I calculated the volume per atom, band gap and density of 7 crystals that contain silver with r2SCAN in the unnamed code. The results are in the table. The mean atomic mass in the table is not a calculated result. It follows from the formula.

```
crystal             mean atomic mass (u)  volume per atom (Å³)  band gap (eV)  density (g/cm³)
NiCuAgSn (P2_1/m)                   87.2                15.053           0.00             9.62
Cu3Ag3Sn2 (P2_1/m)                  94.0                16.566           0.00             9.42
Cu3Ag3Sn2 (Pmm2)                    94.0                16.573           0.00             9.41
Ag3Pd3Sn2 (Pmm2)                   110.0                17.196           0.00            10.63
Ag3Sn (Pmmn)                       110.6                18.826           0.00             9.75
AgP2 (P2_1/c)                       56.6                18.948           0.81             4.96
In2Ag2S3O (Pm)                      69.7                20.340           0.97             5.69
```

As a tendency, a larger band gap goes with a larger volume per atom. The mean volume per atom is 16.064 Å³ for the 3 crystals that contain copper and 18.828 Å³ for the remainder.